The Debye temperature, longitudinal speed of sound and minimum optical phonon frequency of 10 crystals that contain indium were calculated with SevenNet-l3i5+D3(BJ) in SevenNet 0.13.0, and the results are collected in the following table.

```
crystal    structure  elastic Debye temperature (K)  longitudinal speed of sound (km/s)  min. optical phonon at Γ (cm⁻¹)
AlInO3            Cm                            486                                 5.9                             91.3
GaInS3           R3c                            207                                 4.4                             49.8
AlInSe3           Cm                            225                                 3.9                             34.4
AlGaIn6N8         Pm                            404                                 5.8                             65.0
YInO3            R32                            423                                 6.1                            129.0
ScInN2          C2/m                            567                                 7.1                            109.1
AlGaIn2O6      P-6m2                            525                                 6.8                             86.5
In3As2P           C2                            241                                 4.1                             53.0
AlInS3            Cm                            317                                 5.0                             48.5
ScInO3           R3m                            458                                 6.5                            106.7
```

Among these crystals, YInO3 has the highest minimum optical phonon frequency (129.0 cm⁻¹) and AlInSe3 the lowest minimum optical phonon frequency (34.4 cm⁻¹). A higher minimum optical phonon frequency is, for most entries, accompanied by a higher longitudinal speed of sound. YInO3 and AlGaIn2O6 run counter to this tendency. With 129.0 cm⁻¹, YInO3 has a higher minimum optical phonon frequency than AlGaIn2O6 with 86.5 cm⁻¹, but a lower longitudinal speed of sound: 6.1 km/s compared with 6.8 km/s. Among the entries, 4 crystals contain oxygen. Their mean minimum optical phonon frequency is 103.4 cm⁻¹, against 60.0 cm⁻¹ for the rest of the table.